The values of maximum shift of a host atom, outward shift of the neighbours, defect formation energy and maximum gap near the Fermi level shown here for 16 point defects in crystals that contain magnesium were obtained from calculations with PBEsol, run in VASP 6.6.1.

<table>
<tr><th>crystal</th><th>crystal structure</th><th>defect</th><th>max. shift of a host atom (Å)</th><th>mean outward shift of neighbours (Å)</th><th>defect formation energy (eV)</th><th>max. gap near the Fermi level (eV)</th></tr>
<tr><td>MgZnO2</td><td>P3m1</td><td>Zn-on-Mg antisite, cell of 36 atoms</td><td>0.024</td><td>0.010</td><td>2.4</td><td>1.604</td></tr>
<tr><td>Mg2HgTe2Se</td><td>I-4m2</td><td>Mg-on-Hg antisite, +2.4% biaxial strain in the (001) plane, cell of 30 atoms</td><td>0.032</td><td>−0.032</td><td>−1.4</td><td>0.976</td></tr>
<tr><td>MgCdTe2</td><td>P3m1</td><td>Cd-on-Mg antisite, cell of 36 atoms</td><td>0.035</td><td>0.024</td><td>0.9</td><td>1.244</td></tr>
<tr><td>Mg3CdTeS3</td><td>P3m1</td><td>Cd-on-Mg antisite (next to 1 S and 3 Te), cell of 32 atoms</td><td>0.062</td><td>0.056</td><td>1.1</td><td>0.749</td></tr>
<tr><td>Mg6ZnCdO8</td><td>P2/m</td><td>Mg vacancy (site 4 of 4), cell of 31 atoms</td><td>0.123</td><td>0.112</td><td>8.4</td><td>2.612</td></tr>
<tr><td>MgZnGe2O6</td><td>R3</td><td>Zn vacancy, cell of 39 atoms</td><td>0.126</td><td>0.080</td><td>6.0</td><td>3.136</td></tr>
<tr><td>MgF2</td><td>P4_2/mnm</td><td>Mg vacancy, −2.4% biaxial strain in the (001) plane, cell of 23 atoms</td><td>0.188</td><td>0.139</td><td>13.0</td><td>7.190</td></tr>
<tr><td>MgSnO3</td><td>R-3</td><td>Mg vacancy, cell of 39 atoms</td><td>0.200</td><td>0.134</td><td>9.5</td><td>2.548</td></tr>
<tr><td>MgZnSi2O6</td><td>R3</td><td>Mg vacancy, cell of 39 atoms</td><td>0.237</td><td>0.065</td><td>8.7</td><td>4.559</td></tr>
<tr><td>Mg4ZnCdO6</td><td>P2/m</td><td>Mg vacancy (site 2 of 2), cell of 23 atoms</td><td>0.240</td><td>0.162</td><td>7.6</td><td>2.303</td></tr>
<tr><td>Mg2ZnO3</td><td>P2/m</td><td>O vacancy (site 4 of 4), cell of 47 atoms</td><td>0.242</td><td>−0.034</td><td>5.7</td><td>1.926</td></tr>
<tr><td>MgScGaO4</td><td>Imma</td><td>Ga vacancy, cell of 27 atoms</td><td>0.327</td><td>0.284</td><td>8.9</td><td>2.921</td></tr>
<tr><td>MgSiN2</td><td>I-42d</td><td>Si vacancy, cell of 31 atoms</td><td>0.343</td><td>0.335</td><td>11.8</td><td>2.263</td></tr>
<tr><td>MgZn2Te3</td><td>P3m1</td><td>Zn vacancy (site 1 of 2), cell of 23 atoms</td><td>0.352</td><td>−0.138</td><td>2.4</td><td>1.288</td></tr>
<tr><td>MgZn3S4</td><td>P3m1</td><td>S vacancy (site 1 of 4), +1% biaxial strain in the (0001) plane, cell of 31 atoms</td><td>0.666</td><td>−0.185</td><td>3.8</td><td>1.620</td></tr>
<tr><td>MgSc2S4</td><td>spinel</td><td>Sc vacancy, cell of 27 atoms</td><td>0.865</td><td>0.216</td><td>7.8</td><td>1.617</td></tr>
</table>

On the whole, maximum gap near the Fermi level and defect formation energy rise together in this table: where the maximum gap near the Fermi level is larger, the defect formation energy is mostly higher too. A departure from this pattern is seen for the Zn vacancy in MgZnGe2O6 and the Si vacancy in MgSiN2. Their maximum gaps near the Fermi level are 3.136 eV and 2.263 eV, so the Zn vacancy in MgZnGe2O6 has the larger maximum gap near the Fermi level, but the defect formation energies are 6.0 eV and 11.8 eV, so the defect formation energy of the Zn vacancy in MgZnGe2O6 is lower. The defect formation energy ranges from −1.4 eV for the Mg-on-Hg antisite in Mg2HgTe2Se to 13.0 eV for the Mg vacancy in MgF2.